# Films with (10-10) faces: band gap and electron affinity

Calculations with PBE+D3(BJ) in CP2K were carried out for 8 films with (10-10) faces. The table gives the resulting band gap and electron affinity.

```
crystal             crystal structure                     film  band gap (eV)  electron affinity (eV)
Al4As3N(10-10)                      –   14 Å, N at the surface           0.97                    3.91
CdSe(10-10)                  wurtzite                   11.2 Å           1.20                    4.46
CdS(10-10)                   wurtzite                   14.3 Å           1.37                    4.53
AlAs(10-10)                         –  14 Å, As at the surface           1.51                    3.90
Al4As3P(10-10)                      –   14 Å, P at the surface           1.64                    4.05
Al2GaB3P3N3(10-10)               P31m                    9.6 Å           1.65                    3.60
SiC(10-10)                   wurtzite         21.4 Å, H-capped           2.47                    2.32
LiCl(10-10)                  wurtzite                    6.8 Å           5.91                    1.85
```

Crystals with a larger band gap tend to have a smaller electron affinity. CdS(10-10) and Al4As3N(10-10) run against this tendency. CdS(10-10) has the larger band gap of the two (1.37 eV against 0.97 eV), yet its electron affinity is larger (4.53 eV against 3.91 eV). Of the crystals in the table, CdS(10-10) has the largest electron affinity (4.53 eV) and LiCl(10-10) the smallest (1.85 eV).